Calculated substitution energy and maximum atomic spin moment for point defects in crystals that contain cobalt

Calculations with PBEsol in the unnamed plane-wave code gave the substitution energy and maximum atomic spin moment of the 10 point defects in crystals that contain cobalt listed here.

| crystal | crystal structure | defect | substitution energy (eV) | max. spin moment of an atom (μB) |
|---|---|---|---|---|
| LaTbCo4 | F-43m | Sr-doped, cell of 24 atoms | 1.80 | 5.9 |
| MnCo2Si | Heusler | Sn-doped, cell of 32 atoms | 1.84 | 2.9 |
| CoRh | WC type | Fe-doped, cell of 36 atoms | -0.06 | 2.7 |
| FeCo3 | P4/mmm | Pt-doped, cell of 32 atoms | -0.04 | 2.5 |
| Mn2Fe2Co | I4mm | Pd-doped, cell of 25 atoms | 0.45 | 2.4 |
| CoNiCu4 | R-3m | Pd-doped, cell of 24 atoms | -0.28 | 1.5 |
| Co2B | I4/mcm | Zn-doped, cell of 24 atoms | 0.60 | 1.2 |
| Li2FeCoO4 | R-3m | Cd-doped, cell of 32 atoms | 4.27 | 0.7 |
| Al2CoAg | P4/mmm | Sn-doped, cell of 32 atoms | 1.31 | 0.6 |
| TiCo3 | Cu3Au type | Ta-doped, cell of 32 atoms | 0.06 | 0.2 |

The highest substitution energy was found for Cd-doped Li2FeCoO4, at 4.27 eV. The lowest substitution energy belonged to Pd-doped CoNiCu4, at -0.28 eV. In these results, maximum atomic spin moment and substitution energy did not appear to be related in any clear way. The defects were neutral, and their energies were for atoms exchanged with the pure elements.